# Computed Debye temperature, elastic constant C13 and elastic constant C33, crystals of three elements

The table below gives calculated Debye temperature, elastic constant C13 and elastic constant C33 for 8 crystals of three elements, obtained with MACE-MPA-0 as implemented in MACE 0.3.16.

| crystal | elastic Debye temperature (K) | C13 (GPa) | C33 (GPa) |
|---|---|---|---|
| InAlSb2 (R3m) | 210.40 | 26 | 84 |
| Sr3TiO5 (I4/mcm) | 375.42 | 54 | 143 |
| Si6GeSn (P-42m) | 400.44 | 59 | 120 |
| MnCdO2 (R3m) | 245.66 | 68 | 141 |
| ScGa5N6 (R3) | 565.59 | 74 | 287 |
| Co2NiCu (P-6m2) | 444.45 | 96 | 347 |
| ZnCdO2 (P-4m2) | 290.92 | 100 | 128 |
| Nb3CN2 (P-6m2) | 584.86 | 211 | 622 |

As a rule, though not without exception, a higher elastic constant C33 is accompanied by a higher Debye temperature in this set. The trend does not hold for MnCdO2 and Si6GeSn. Although MnCdO2 has the higher elastic constant C33 of the two (141 GPa versus 120 GPa), its Debye temperature of 245.66 K is lower than that of Si6GeSn (400.44 K). Nb3CN2 has the highest Debye temperature of all entries, at 584.86 K. At the other end is InAlSb2, with 210.40 K. Of the crystals in the table, 3 contain oxygen. Their mean Debye temperature is 304.00 K, whereas the others average 441.15 K.